Results for crystals that contain tellurium: density and volume per atom

Listed below are the density and volume per atom of 10 crystals that contain tellurium, as calculated with PBE using VASP. Mean atomic masses were obtained from the chemical formulas rather than from the calculations.

```json
[
  {"crystal": "LiP4Te3", "structure": "Pm-3m", "density (g/cm³)": 5.07, "volume per atom (Å³)": 21.0, "mean atomic mass (u)": 64.20},
  {"crystal": "Ti2PTe2", "structure": "P-3m1", "density (g/cm³)": 5.46, "volume per atom (Å³)": 23.2, "mean atomic mass (u)": 76.38},
  {"crystal": "Be3Te4", "structure": "P-4m2", "density (g/cm³)": 5.08, "volume per atom (Å³)": 25.1, "mean atomic mass (u)": 76.78},
  {"crystal": "MgBe2Te3", "structure": "Cm", "density (g/cm³)": 4.49, "volume per atom (Å³)": 26.2, "mean atomic mass (u)": 70.85},
  {"crystal": "SrTiTe2", "structure": "R-3m", "density (g/cm³)": 5.63, "volume per atom (Å³)": 28.8, "mean atomic mass (u)": 97.67},
  {"crystal": "Cd2Te", "structure": "P4/mmm", "density (g/cm³)": 6.40, "volume per atom (Å³)": 30.5, "mean atomic mass (u)": 117.47},
  {"crystal": "Zn2CdTe3", "structure": "P3m1", "density (g/cm³)": 5.46, "volume per atom (Å³)": 31.8, "mean atomic mass (u)": 104.33},
  {"crystal": "In2SnTe2", "structure": "P6mm", "density (g/cm³)": 6.22, "volume per atom (Å³)": 32.2, "mean atomic mass (u)": 120.71},
  {"crystal": "BiTe3", "structure": "R-3m", "density (g/cm³)": 7.32, "volume per atom (Å³)": 33.6, "mean atomic mass (u)": 147.94},
  {"crystal": "TiIn2Te3", "structure": "P6/mmm", "density (g/cm³)": 5.16, "volume per atom (Å³)": 35.4, "mean atomic mass (u)": 110.05}
]
```

In general, a larger volume per atom is accompanied by a higher mean atomic mass. One deviation from the trend is found when TiIn2Te3 is compared with In2SnTe2: with a larger volume per atom (35.4 Å³ against 32.2 Å³), TiIn2Te3 nevertheless has a mean atomic mass that is lower (110.05 u against 120.71 u). The largest volume per atom in the table is found for TiIn2Te3, at 35.4 Å³, and the smallest for LiP4Te3, at 21.0 Å³.